Crystals of three elements: band gaps

Calculations with B3LYP in the unnamed plane-wave code give the band gaps of the 11 crystals of three elements listed here. The calculations start from structures that had already been relaxed with PBE. Mean atomic masses are given for reference. They follow from the chemical formulas and are not results of the calculations.

| crystal | mean atomic mass (u) | band gap (eV) |
|---|---|---|
| CaCrO4 (I4_1/amd) | 26 | 3.94 |
| Al2AsP (P-4m2) | 40 | 2.59 |
| Al2SbAs (P-4m2) | 63 | 1.85 |
| Na2SO4 (Cmcm) | 20 | 6.99 |
| K2SiF6 (Fm-3m) | 24 | 9.57 |
| ScInN2 (R-3m) | 47 | 2.54 |
| Si2Ge3Sn (Cc) | 65 | 1.37 |
| RbNiCl3 (P6_3/mmc) | 50 | 4.03 |
| Ga2SbAs (P-4m2) | 84 | 0.00 |
| V2Cd2O7 (C2/m) | 40 | 4.18 |
| Cu2GeS3 (Cc) | 49 | 1.19 |

As a rule, a higher mean atomic mass goes with a smaller band gap, though the pattern is not strict. Al2SbAs and Cu2GeS3 go against this tendency. The mean atomic mass of Al2SbAs is higher (63 u against 49 u), while its band gap is larger: 1.85 eV against 1.19 eV. RbNiCl3 is another exception: it has the higher mean atomic mass (50 u against 40 u for Al2AsP), yet its band gap is larger, at 4.03 eV compared with 2.59 eV. Grouping the table shows a mean band gap of 1.48 eV among the 3 crystals that contain arsenic and of 4.23 eV among the remainder. Among these crystals, the band gap is largest for K2SiF6 and smallest for Ga2SbAs, at 9.57 eV and 0.00 eV respectively.